# Maximum atomic spin moments of crystals that contain carbon

This table reports the maximum atomic spin moments of 6 crystals that contain carbon, calculated with vdW-DF-cx using SIESTA 5.4.2. Structural relaxation had been carried out separately with PBE, prior to the calculations reported here. No calculation is involved in the mean atomic mass, which follows from the composition given by the formula.

| crystal | mean atomic mass (u) | max. spin moment of an atom (μB) |
|---|---|---|
| CrNiC2O6 (R-3) | 23.1 | 3.266 |
| MnNiC2O6 (R-3) | 23.4 | 4.513 |
| FeNiC2O6 (R-3) | 23.5 | 3.613 |
| CoNiC2O6 (R-3) | 23.8 | 2.521 |
| ZnNiC2O6 (R-3) | 24.4 | 1.581 |
| HfCrCN (R3m) | 64.1 | 2.391 |

At the upper end of the range of maximum atomic spin moment lies MnNiC2O6 with 4.513 μB, and at the lower end ZnNiC2O6 with 1.581 μB. There is a general tendency for the mean atomic mass to be lower where the maximum atomic spin moment is larger. One deviation concerns MnNiC2O6 and CrNiC2O6, where the maximum atomic spin moment is larger for MnNiC2O6 (4.513 μB, compared with 3.266 μB for CrNiC2O6) but the mean atomic mass of MnNiC2O6 (23.4 u) is higher than that of CrNiC2O6 (23.1 u).